### Data on crystals of space group Pmm2: Fermi velocity, net spin moment per atom and density of states near the Fermi level

For each of 7 crystals of space group Pmm2, the table gives the Fermi velocity, net spin moment per atom and density of states near the Fermi level as calculated with optB88-vdW in SIESTA. The structures used had previously been relaxed with PBEsol.

| crystal | mean Fermi velocity (×10⁵ m/s) | net moment per atom (μB) | DOS within 0.2 eV of the Fermi level (states/eV per atom) |
|---|---|---|---|
| MnNiPd2 | 2.343 | 1.12 | 1.14 |
| CoNiPd2 | 2.981 | 0.79 | 1.05 |
| TiCo2Ag | 2.348 | 0.26 | 0.94 |
| Co2AgIr | 2.411 | 0.98 | 1.11 |
| NiPd2Pt | 2.485 | 0.42 | 1.57 |
| NiPd2Rh | 2.308 | 0.42 | 1.67 |
| Co2NiAg | 2.346 | 0.95 | 1.17 |

Judged from this table, net spin moment per atom and Fermi velocity are not related in any obvious manner. At 1.12 μB, the net spin moment per atom of MnNiPd2 is the largest in the table. The net spin moment per atom of TiCo2Ag, at 0.26 μB, is the smallest.